Listing of electron affinity, ionisation energy and minimum direct gap for films with (11-20) faces

All values below come from LDA calculations in CP2K 2026.2 and give the electron affinity, ionisation energy and minimum direct gap of 10 films with (11-20) faces. Structure relaxation precedes these calculations and uses PBEsol.

```
crystal          crystal structure             film  electron affinity (eV)  ionisation energy (eV)  minimum direct gap (eV)
YScO3(11-20)                   R3c            5.5 Å                   2.978                    6.32                    3.337
ZnS(11-20)                     R3m            5.7 Å                   3.594                    6.19                    2.597
CdTe(11-20)               wurtzite           11.5 Å                   3.965                    5.48                    1.515
AlGaAsN(11-20)                P3m1            3.5 Å                   3.301                    5.43                    2.127
MgGeN2(11-20)                  R3m            8.0 Å                   4.537                    5.21                    0.676
AlGa2As3(11-20)               P3m1            8.0 Å                   4.160                    5.15                    1.370
GaAlN2(11-20)                 R-3m            8.8 Å                   4.482                    4.95                    0.467
SiGe3Sn2(11-20)               P3m1  4.2 Å, H-capped                   3.012                    4.86                    2.047
CuH(11-20)                wurtzite            5.7 Å                   3.873                    4.64                    1.470
PbS(11-20)               NiAs type           12.2 Å                   4.068                    4.53                    0.565
```

As a rule, where the electron affinity is larger, the minimum direct gap is smaller. Compare ZnS(11-20) with SiGe3Sn2(11-20): the electron affinity of ZnS(11-20) is larger at 3.594 eV (against 3.012 eV), but its minimum direct gap of 2.597 eV is larger than the 2.047 eV of SiGe3Sn2(11-20). The largest electron affinity belongs to MgGeN2(11-20) (4.537 eV), the smallest to YScO3(11-20) (2.978 eV). The electron affinity hardly separates YScO3(11-20) (2.978 eV) from SiGe3Sn2(11-20) (3.012 eV), yet the minimum direct gap does: 3.337 eV for the first, 2.047 eV for the second.